## Table of longitudinal speed of sound, shear modulus and bulk modulus for crystals that contain germanium

The following table contains the longitudinal speed of sound, shear modulus and bulk modulus of 15 crystals that contain germanium. None of the values are measured. They were obtained from calculations with PBEsol in VASP 6.6.1.

| crystal | longitudinal speed of sound (km/s) | shear modulus (GPa) | bulk modulus (GPa) |
|---|---|---|---|
| TlGeI3 (cubic perovskite) | 2.6 | 12.28 | 23 |
| KGeI3 (cubic perovskite) | 3.0 | 11.91 | 21 |
| SiGePb6O2 (P4/mmm) | 3.1 | 22.23 | 63 |
| Ba3GeO (Pm-3m) | 3.7 | 26.98 | 42 |
| Mg8GeSn3 (Pm-3m) | 4.9 | 29.08 | 46 |
| Hf2Ni2GeSn (P-4m2) | 5.0 | 86.90 | 148 |
| TaNiGe (P6_3mc) | 5.1 | 93.01 | 188 |
| Mg2Ge (Pnma) | 5.1 | 24.99 | 55 |
| Li2Ga2SiGe (P-4m2) | 5.3 | 44.34 | 60 |
| Be2Ge (antifluorite) | 6.5 | 53.64 | 97 |
| ZrHfGe2O8 (P-4m2) | 6.5 | 57.66 | 184 |
| Si3Ge (Fmm2) | 6.8 | 43.52 | 80 |
| Si7Ge (P-43m) | 7.9 | 60.23 | 90 |
| HfSi2GeO8 (P-1) | 8.3 | 145.84 | 255 |
| CaGeO3 (cubic perovskite) | 8.4 | 125.40 | 191 |

Among the crystals in the table, HfSi2GeO8 has the highest shear modulus, at 145.84 GPa, and KGeI3 the lowest, at 11.91 GPa. The shear modulus and the bulk modulus tend to rise together: most crystals with a higher shear modulus also have a higher bulk modulus. Not every pair follows this rule. With 29.08 GPa against 22.23 GPa, Mg8GeSn3 has a higher shear modulus than SiGePb6O2, but its bulk modulus is lower: 46 GPa compared with 63 GPa. The 3 crystals that contain hafnium have a mean shear modulus of 96.80 GPa, compared with 45.63 GPa for the others.